## Calculated band gap, bulk modulus and lattice parameter a of crystals of space group I-42m that contain selenium

We calculated the band gap, bulk modulus and lattice parameter a of 11 crystals of space group I-42m that contain selenium with PBEsol in the unnamed plane-wave code. The results are collected in the table below. With PBEsol, calculated band gaps usually come out smaller than the measured values.

| crystal | band gap (eV) | bulk modulus (GPa) | a (Å) |
|---|---|---|---|
| Cu2HgSiSe4 | 0.000 | 69 | 5.7089 |
| MgCu2SiSe4 | 0.776 | 68 | 5.6665 |
| GaInCu2Se4 | 0.000 | 67 | 5.6842 |
| Zn2AlAgSe4 | 1.044 | 64 | 5.7547 |
| MgAg2SiSe4 | 0.709 | 57 | 5.7813 |
| CdAg2GeSe4 | 0.000 | 56 | 5.8691 |
| Ag2HgSnSe4 | 0.000 | 54 | 6.0078 |
| Ga4GeSb2Se | 0.000 | 53 | 5.9306 |
| LiAlCd2Se4 | 1.628 | 44 | 5.9807 |
| In4GeSb2Se | 0.000 | 44 | 6.3399 |
| BaLi2GeSe4 | 1.197 | 36 | 6.9569 |

In general, the lattice parameter a is smaller where the bulk modulus is higher, although there are exceptions. Cu2HgSiSe4 and MgCu2SiSe4 do not follow this tendency. Cu2HgSiSe4 has the higher bulk modulus (69 GPa against 68 GPa), but its lattice parameter a is larger (5.7089 Å against 5.6665 Å). The mean lattice parameter a is 6.2741 Å for the 4 crystals that contain germanium and 5.7977 Å for the crystals that do not.